This table covers 9 crystals that contain germanium. Its columns hold the volumes per atom, which we obtain from PBEsol calculations in the unnamed plane-wave code. The column of mean atomic mass needs no calculation. We read it off the formula.

```
crystal      structure  volume per atom (Å³)  mean atomic mass (u)
Cs2Ge2O3          R-3m                  23.2                  65.6
Ge8Te4SeS3        R-3m                  22.6                  79.2
Ta2Ge2SnC        I-4m2                  21.3                 106.3
LaTiGe2           Cmcm                  21.0                  83.0
Ge7C                Cm                  19.7                  65.1
Si5Ge4C           Imm2                  18.5                  44.3
Zr2Si3GeO12         P2                  15.0                  29.5
VGe2            I4/mmm                  14.3                  65.4
Co2SiGe         P2_1/m                  12.0                  54.6
```

Crystals with a higher mean atomic mass mostly have a larger volume per atom as well. Compare Ta2Ge2SnC and Cs2Ge2O3. The mean atomic mass of Ta2Ge2SnC is higher, 106.3 u against 65.6 u, but its volume per atom is smaller: 21.3 Å³ against 23.2 Å³. We find the largest volume per atom for Cs2Ge2O3, at 23.2 Å³, and the smallest volume per atom for Co2SiGe, at 12.0 Å³.